**Calculated minimum direct gaps for crystals that contain sulfur**

The following table gives the minimum direct gaps for 8 crystals that contain sulfur. These values come from r2SCAN calculations carried out in VASP 6.6.1. All structures used here were relaxed beforehand with PBEsol. The mean atomic mass follows from the formula alone and does not depend on the calculations. Such calculations leave open whether each crystal can be prepared. Some of them exist only on paper.

| crystal | structure | minimum direct gap (eV) | mean atomic mass (u) |
|---|---|---|---|
| Cd2SeS | P-4m2 | 1.291 | 84.0 |
| YAgSO | R3m | 1.691 | 61.2 |
| MgCdS2 | P4/mmm | 2.075 | 50.2 |
| AlGaS3 | R-3c | 2.083 | 38.6 |
| Na5InSe2S2 | P2_1 | 2.321 | 45.2 |
| Y3AlCdS7 | P6_3 | 2.699 | 52.5 |
| Ca2SO | P4/mmm | 2.735 | 32.1 |
| NaYSO | P3m1 | 3.939 | 40.0 |

Of the crystals in the table, NaYSO has the largest minimum direct gap (3.939 eV) and Cd2SeS the smallest minimum direct gap (1.291 eV). Crystals with a larger minimum direct gap tend to have a lower mean atomic mass. The trend does not hold for Y3AlCdS7 and AlGaS3. Although the minimum direct gap of Y3AlCdS7 is larger (2.699 eV compared with 2.083 eV), its mean atomic mass is higher, at 52.5 u against 38.6 u. For the 3 crystals that contain oxygen, the mean minimum direct gap is 2.788 eV. The remaining crystals average 2.094 eV.